For 12 crystals that contain oxygen we computed the formation energy and band gap at the AM05 level in SIESTA 5.4.2. The results are given in the following table.

```
crystal,structure,formation energy (eV/atom),band gap (eV)
Sr2TaRuO6,P4/mmm,-2.57,0.00
Sr2ZrNbO6,P4/mmm,-3.16,0.00
Ba2ZrTiO6,P4/mmm,-3.30,1.79
Ti2FeRuO6,R3,-2.11,0.00
SrTi2PbO6,P4/mmm,-2.82,1.86
Ba2NiMoO6,Fm-3m,-2.30,0.52
La2O3,P-3m1,-3.45,3.86
Nb2O5,I4/mmm,-2.61,0.85
W2MoO9,P-3m1,-2.05,0.17
CaCuO2,P4/mmm,-1.89,0.00
TiAlBi2O6,Amm2,-2.08,0.00
CaTiO3,cubic perovskite,-3.30,1.84
```

There is a tendency for a higher formation energy to come with a smaller band gap, with some exceptions. For Ba2NiMoO6 against Sr2ZrNbO6 it works the other way: the higher formation energy belongs to Ba2NiMoO6 (−2.30 eV/atom against −3.16 eV/atom), but the band gap of Ba2NiMoO6 is larger (0.52 eV against 0.00 eV).